Calculated substitution energy, maximum atomic spin moment and maximum gap near the Fermi level for point defects in crystals that contain oxygen

The table lists the substitution energy, maximum atomic spin moment and maximum gap near the Fermi level of 7 point defects in crystals that contain oxygen, calculated with PBEsol in GPAW 26.7.0.

```
crystal    crystal structure                      defect  substitution energy (eV)  max. spin moment of an atom (μB)  max. gap near the Fermi level (eV)
Ni2SiO4               spinel  Al-doped, cell of 28 atoms                      0.27                               1.6                                0.57
ScInCu2O4               P2/m  Pd-doped, cell of 32 atoms                      0.98                               0.4                                0.65
NaFeO2              P4_12_12  Ni-doped, cell of 32 atoms                      1.85                               3.4                                0.74
Zr3GeO8                I-42m   Y-doped, cell of 24 atoms                      2.13                               0.1                                4.07
Zr2HfTiO8                I-4   V-doped, cell of 48 atoms                      2.65                               0.9                                2.34
Zr3HfO8                I-42m  Nb-doped, cell of 48 atoms                      3.34                               0.7                                3.41
ZrO2                  P2_1/c  Bi-doped, cell of 48 atoms                      8.31                               0.2                                2.41
```

As a rule, a higher substitution energy goes with a larger maximum gap near the Fermi level in this table. Compare Bi-doped ZrO2 and Y-doped Zr3GeO8: the substitution energy is 8.31 eV against 2.13 eV, the maximum gap near the Fermi level 2.41 eV against 4.07 eV, so Bi-doped ZrO2 combines a higher substitution energy with a maximum gap near the Fermi level that is smaller. The substitution energy ranges from 0.27 eV for Al-doped Ni2SiO4 to 8.31 eV for Bi-doped ZrO2. Only neutral defects are considered, and atoms are exchanged with the pure elements in computing their energies.